We calculated the surface energy, electron affinity and minimum direct gap of 9 films with (010) faces with HSE06 in the unnamed code. The table collects the results.

```
crystal          crystal structure    film  surface energy (J/m²)  electron affinity (eV)  minimum direct gap (eV)
ZnCd2Hg2S5(010)                 Cm   4.1 Å                  0.244                    3.68                    2.711
Cd4HgTe4Se(010)               Imm2  11.4 Å                  0.256                    4.19                    1.523
SrS3(010)                     Aea2  16.1 Å                  0.257                    3.29                    2.274
Zn4CdTeSe4(010)               Imm2   8.2 Å                  0.308                    3.59                    1.934
MgHgS2(010)                     Cm   6.2 Å                  0.431                    3.70                    2.827
YS2(010)                      C2/m   8.5 Å                  0.696                    2.74                    2.854
Li2O(010)                     Pnma   7.7 Å                  0.854                    0.94                    3.876
SrW2O6(010)                   C2/m   8.8 Å                  0.883                    3.74                    3.012
HfO2(010)                     Pnma   8.2 Å                  1.357                    2.74                    5.653
```

HfO2(010) has the highest surface energy in the table (1.357 J/m²), and ZnCd2Hg2S5(010) has the lowest surface energy (0.244 J/m²). As a tendency, a higher surface energy is found together with a larger minimum direct gap. Compared with Zn4CdTeSe4(010), ZnCd2Hg2S5(010) has the larger minimum direct gap (2.711 eV against 1.934 eV), yet its surface energy is lower, at 0.244 J/m² against 0.308 J/m². The mean surface energy is 1.031 J/m² for the 3 crystals that contain oxygen and 0.365 J/m² for the others.